For each of 15 point defects in crystals that contain oxygen, the table lists the gap between filled and empty levels and outward shift of the neighbours. These are computed values, obtained with PBEsol as implemented in the unnamed plane-wave code.

| crystal | crystal structure | defect | gap between filled and empty levels (eV) | mean outward shift of neighbours (Å) |
|---|---|---|---|---|
| Mg7ZnO8 | Cmmm | Zn-on-Mg antisite (site 4 of 4), cell of 64 atoms | 3.51 | 0.023 |
| Sc2O3 | Ia-3 | O vacancy, cell of 39 atoms | 0.78 | 0.039 |
| Ga4InCu3O8 | Pmm2 | In-on-Ga antisite (site 1 of 2), cell of 32 atoms | 0.00 | 0.114 |
| Ba2ZrTiO6 | Fm-3m | Ti-on-Zr antisite, cell of 40 atoms | 2.44 | -0.075 |
| CaFeSeO | Pnma | Ca vacancy, cell of 31 atoms | 0.00 | 0.341 |
| Sc3Zn2InO8 | Cm | O vacancy (site 5 of 8), cell of 27 atoms | 1.50 | -0.072 |
| Ga2O3 | C2/m | Ga vacancy (4-fold site), cell of 29 atoms | 0.02 | 0.055 |
| CdSO4 | Pmn2_1 | S-on-Cd antisite, cell of 24 atoms | 0.38 | -0.034 |
| BaHgO2 | R-3m | Hg-on-Ba antisite, cell of 28 atoms | 1.75 | -0.188 |
| Si2SnO6 | C2 | Sn vacancy, cell of 35 atoms | 0.28 | 0.047 |
| BaSrTi2O6 | Pmm2 | Ti vacancy, cell of 29 atoms | 0.00 | 0.122 |
| SiGe3O8 | C2 | O vacancy (site 3 of 4), cell of 23 atoms | 3.89 | -0.291 |
| AlGa2InO6 | Cm | O vacancy (site 2 of 6), cell of 29 atoms | 2.27 | -0.036 |
| Mg5Zn2O7 | C2/m | O vacancy (next to 3 Mg and 3 Zn), cell of 55 atoms | 2.29 | -0.059 |
| Ga4CdO7 | C2/c | Ga vacancy (site 2 of 2), cell of 23 atoms | 0.08 | 0.164 |

In most cases, the crystals with a larger outward shift of the neighbours are those with a smaller gap between filled and empty levels. The tendency does not hold for the Zn-on-Mg antisite in Mg7ZnO8 and the O vacancy in Sc3Zn2InO8. With 0.023 Å against -0.072 Å, the Zn-on-Mg antisite in Mg7ZnO8 has the larger outward shift of the neighbours, but with 3.51 eV against 1.50 eV, its gap between filled and empty levels is larger.

Another such case is the O vacancy in Mg5Zn2O7 compared with the Hg-on-Ba antisite in BaHgO2. The outward shift of the neighbours of the O vacancy in Mg5Zn2O7, -0.059 Å, is larger than the -0.188 Å found for the Hg-on-Ba antisite in BaHgO2, yet the gap between filled and empty levels of the O vacancy in Mg5Zn2O7 (2.29 eV) is larger than that of the Hg-on-Ba antisite in BaHgO2 (1.75 eV). No crystal in the table exceeds the outward shift of the neighbours of the Ca vacancy in CaFeSeO, which is 0.341 Å, and none falls below that of the O vacancy in SiGe3O8, which is -0.291 Å.